### Calculated density, mean nearest-neighbour distance and net spin moment per atom of crystals that contain nickel

The table lists density, mean nearest-neighbour distance and net spin moment per atom for 19 crystals that contain nickel, calculated with r2SCAN in VASP 6.6.1.

| crystal | structure | density (g/cm³) | mean nearest-neighbour distance (Å) | net moment per atom (μB) |
|---|---|---|---|---|
| In3Co3Ni2Pd4 | P3m1 | 9.972 | 2.5891 | 0.53 |
| Dy2NiIr | Heusler | 12.408 | 2.9252 | 2.44 |
| Al7Co4NiPt2 | Pm | 8.380 | 2.4809 | 0.24 |
| NiCu2SnS4 | I-4 | 4.718 | 2.2782 | 0.24 |
| Ni4Cu5Pt | P4/mmm | 10.805 | 2.4491 | 0.14 |
| NiO | CsCl type | 7.151 | 2.2418 | 1.00 |
| K2NiO2 | I4/mmm | 2.853 | 2.1016 | 0.40 |
| MnNi9PdPt | P4mm | 10.520 | 2.5244 | 0.89 |
| MnNi2Si | Heusler | 7.322 | 2.4530 | 1.06 |
| KNaNiF4 | I4mm | 3.392 | 2.1059 | 0.00 |
| NiF2 | P4_2/mnm | 4.861 | 1.9886 | 0.00 |
| NiWO4 | P2/c | 7.968 | 1.8828 | 0.33 |
| GdNiSb | half-Heusler | 8.644 | 2.7619 | 2.33 |
| TmNiP | half-Heusler | 8.440 | 2.5471 | 0.65 |
| NiF3 | R-3c | 4.535 | 1.8599 | 0.25 |
| Co6Ni2SiGe3 | Pm | 8.873 | 2.3411 | 0.42 |
| CoNiPt | I4mm | 13.912 | 2.5242 | 1.02 |
| CoNiB | Fmmm | 8.278 | 2.1134 | 0.49 |
| Ba2NiMoO6 | Fm-3m | 6.681 | 2.1307 | 0.20 |

Dy2NiIr shows the largest mean nearest-neighbour distance here (2.9252 Å), while NiF3 shows the smallest (1.8599 Å). Where the density is higher, the mean nearest-neighbour distance is usually larger too. One case against the tendency is Ni4Cu5Pt versus TmNiP: density 10.805 g/cm³ against 8.440 g/cm³, but mean nearest-neighbour distance 2.4491 Å against 2.5471 Å, so the mean nearest-neighbour distance of Ni4Cu5Pt is smaller.